A comparison of distance to the site's neighbours, substitution energy and maximum gap near the Fermi level for lithium-doped crystals

This table gives calculated values of the distance to the site's neighbours, substitution energy and maximum gap near the Fermi level for 9 lithium-doped crystals, with every calculation done in VASP 6.6.1 at the PBE level.

```
crystal,crystal structure,defect,mean distance to neighbours (Å),substitution energy (eV),max. gap near the Fermi level (eV)
ZnSe,zinc blende,"Li-doped, cell of 32 atoms",2.499,0.1,1.31
SrMgF4,Cmc2_1,"Li-doped, cell of 24 atoms",2.055,5.3,6.79
NaNbS2,P6_3/mmc,"Li-doped, cell of 32 atoms",2.746,-0.2,0.63
Mg3ZnO4,Cmmm,"Li-doped, cell of 32 atoms",2.181,0.2,3.58
Zn4TeSe3,P-43m,"Li-doped, cell of 32 atoms",2.557,0.0,1.07
SnF2,P4_12_12,"Li-doped, cell of 24 atoms",2.020,-0.3,3.27
Na2AlInSi4O12,C2,"Li-doped, cell of 40 atoms",2.352,-0.2,4.24
BaNaPdH3,P6_3/mmc,"Li-doped, cell of 36 atoms",2.183,-0.2,1.38
ZnTe,zinc blende,"Li-doped, cell of 32 atoms",2.696,-0.1,1.21
```

The distance to the site's neighbours and the maximum gap near the Fermi level appear to be inversely linked, since a larger distance to the site's neighbours generally comes with a smaller maximum gap near the Fermi level in this set. When Li-doped Na2AlInSi4O12 and Li-doped SnF2 are compared, the tendency is reversed: Li-doped Na2AlInSi4O12 has the larger distance to the site's neighbours, 2.352 Å against 2.020 Å, yet its maximum gap near the Fermi level is larger, 4.24 eV against 3.27 eV. The maximum gap near the Fermi level ranges from 0.63 eV for Li-doped NaNbS2, which has the smallest maximum gap near the Fermi level, up to 6.79 eV for Li-doped SrMgF4, which has the largest maximum gap near the Fermi level.

All defects considered here are neutral, and their energies refer to atoms exchanged with the pure elements.